Calculated maximum atomic spin moment and density of states near the Fermi level for crystals that contain manganese

We calculated the maximum atomic spin moment and density of states near the Fermi level of 11 crystals that contain manganese with revPBE, using FLEUR MaX-R8.1. The results are shown in the table below. Before these calculations, the crystal structures had been relaxed with PBE. The mean atomic mass is given for reference. It follows from the formula and is not something the calculations produce.

| crystal | structure | mean atomic mass (u) | max. spin moment of an atom (μB) | DOS within 0.2 eV of the Fermi level (states/eV per atom) |
|---|---|---|---|---|
| Mn2PdPt | P4/mmm | 102.84 | 3.93 | 0.5 |
| MnFePt6 | P4/mmm | 160.16 | 3.81 | 0.8 |
| Mn2PdIr | P4/mmm | 102.13 | 3.74 | 0.7 |
| MnCoNi2 | F-43m | 57.81 | 3.17 | 1.4 |
| MnCo2RuGe2 | P-3m1 | 69.86 | 3.15 | 0.4 |
| MnAlNi | P6_3/mmc | 46.87 | 3.00 | 0.6 |
| Mn2FeSn | Heusler | 71.11 | 2.95 | 0.5 |
| MnGe2 | I4/mcm | 66.73 | 1.76 | 0.5 |
| MnSi2 | fluorite | 37.04 | 1.61 | 0.7 |
| MnSi2 | I4/mmm | 37.04 | 1.02 | 0.3 |
| Mn4AlGaB4 | C2/m | 35.97 | 0.46 | 0.5 |

The mean atomic mass and the maximum atomic spin moment tend to go together here. In most cases, a crystal whose mean atomic mass is higher also has a maximum atomic spin moment that is larger, although there can be exceptions. Mn2FeSn does not follow this pattern. Its mean atomic mass of 71.11 u is higher than the 57.81 u of MnCoNi2, yet its maximum atomic spin moment, 2.95 μB, is smaller than that of MnCoNi2 (3.17 μB). Of all the crystals in the table, Mn2PdPt has the largest maximum atomic spin moment, at 3.93 μB, and Mn4AlGaB4 has the smallest maximum atomic spin moment, at 0.46 μB.